**Crystals of four elements: calculated band gap and effective hole mass**

For 6 crystals of four elements, the band gap and effective hole mass were calculated with LAK using VASP, and the results are given below. These calculations start from structures relaxed with another method, PBE.

| crystal | structure | band gap (eV) | hole mass (mₑ) |
|---|---|---|---|
| ZnPbTeSe | R3m | 0.94 | 0.4 |
| TaAg2SbO6 | R-3 | 2.35 | 2.0 |
| Sn4BiSb3O14 | R-3m | 2.54 | 3.2 |
| KScTi2O6 | Amm2 | 3.10 | 1.7 |
| SiGeSn2O8 | P3 | 3.16 | 3.4 |
| SiGe2SnO8 | C2 | 3.49 | 3.7 |

The effective hole mass generally follows the band gap: a larger band gap mostly comes with a larger effective hole mass. KScTi2O6 has a larger band gap than TaAg2SbO6 (3.10 eV against 2.35 eV), yet its effective hole mass is smaller: 1.7 mₑ against 2.0 mₑ. The effective hole mass ranges from 0.4 mₑ for ZnPbTeSe to 3.7 mₑ for SiGe2SnO8. The effective hole mass of KScTi2O6 is 1.7 mₑ and that of SiGeSn2O8 is 3.4 mₑ, although their band gap is nearly the same: 3.10 eV against 3.16 eV. For the 3 crystals that contain tin, the mean effective hole mass comes to 3.4 mₑ. The remaining crystals average 1.4 mₑ.